**Results for crystals that contain lead: band gaps**

Using Elk at the LDA level, we obtain the band gaps of 9 crystals that contain lead, listed in the table. We take the crystal structures as relaxed with rev-vdW-DF2 and do not relax them again. We take the mean atomic mass directly from the formula, not from the calculations.

```
crystal             mean atomic mass (u)  band gap (eV)
Pb2SeS (R-3m)                        131            0.3
SnPbSeS (Pm)                         109            0.6
HgPbSe2 (P3m1)                       141            0.3
PbSe (CsCl type)                     143            0.0
PbSe (NiAs type)                     143            0.0
CdPbSe2 (P3m1)                       119            0.8
Pb4Se3S (Pmm2)                       137            0.2
SnPbF4 (P4/nmm)                       67            3.3
PbSe (zinc blende)                   143            0.5
```

In most cases a larger band gap comes with a lower mean atomic mass. PbSe (zinc blende) departs from this tendency. Its band gap is larger than that of Pb4Se3S (0.5 eV against 0.2 eV), but its mean atomic mass is higher (143 u against 137 u).